### Table: lattice thermal conductivity at 300 K, elastic constant C13 and formation energy for crystals of space group R3m that contain nitrogen

Runs with PET-OMAD-S in UPET 0.3.1 give the lattice thermal conductivity at 300 K, elastic constant C13 and formation energy of 6 crystals of space group R3m that contain nitrogen shown below.

| crystal | lattice thermal conductivity at 300 K (W/(m K)) | C13 (GPa) | formation energy (eV/atom) |
|---|---|---|---|
| Sc3AlInN5 | 8.98 | 98.66 | −1.4329 |
| YSc3InN5 | 9.33 | 90.48 | −1.5636 |
| AlIn4N5 | 47.78 | 87.36 | −0.2343 |
| GaInN2 | 64.11 | 85.63 | −0.2356 |
| AlGa3InN5 | 61.68 | 85.44 | −0.6060 |
| Ga2In5N7 | 43.74 | 84.51 | −0.1216 |

The elastic constant C13 ranges from 84.51 GPa for Ga2In5N7 to 98.66 GPa for Sc3AlInN5. A higher formation energy mostly comes with a lower elastic constant C13. Not every pair follows the rule. The formation energy of AlIn4N5 is higher than that of AlGa3InN5, −0.2343 eV/atom against −0.6060 eV/atom, yet its elastic constant C13, 87.36 GPa, is higher than that of AlGa3InN5, 85.44 GPa.

These calculations do not show whether all of these crystals can be made. Some exist only on paper.